Using SIESTA 5.4.2 at the optB88-vdW level, we computed the band gap, volume per atom and formation energy of 7 crystals of space group Cm that contain phosphorus. The table collects these results. No calculation is behind the mean atomic mass. The formula of each crystal determines it.

```
crystal    band gap (eV)  volume per atom (Å³)  formation energy (eV/atom)  mean atomic mass (u)
Ga3SbAsP3            0.0                  23.4                     -0.1145                  62.3
Al4PN3               0.4                  13.0                     -1.2544                  22.6
Ga3InAsP3            0.6                  23.3                     -0.3421                  61.5
Ga6AsP5              1.1                  21.8                     -0.4021                  54.0
AlGa3AsP3            1.3                  22.0                     -0.4746                  50.5
B6AsP5               1.4                  12.5                     -0.3880                  24.6
Al6AsP5              1.6                  21.7                     -0.7293                  32.6
```

Compare the volume per atom with the mean atomic mass: where one is larger, the other is usually higher too. The tendency does not hold for Al4PN3 and B6AsP5. The volume per atom of Al4PN3 is larger, 13.0 Å³ against 12.5 Å³, but its mean atomic mass, 22.6 u, is lower than that of B6AsP5, 24.6 u.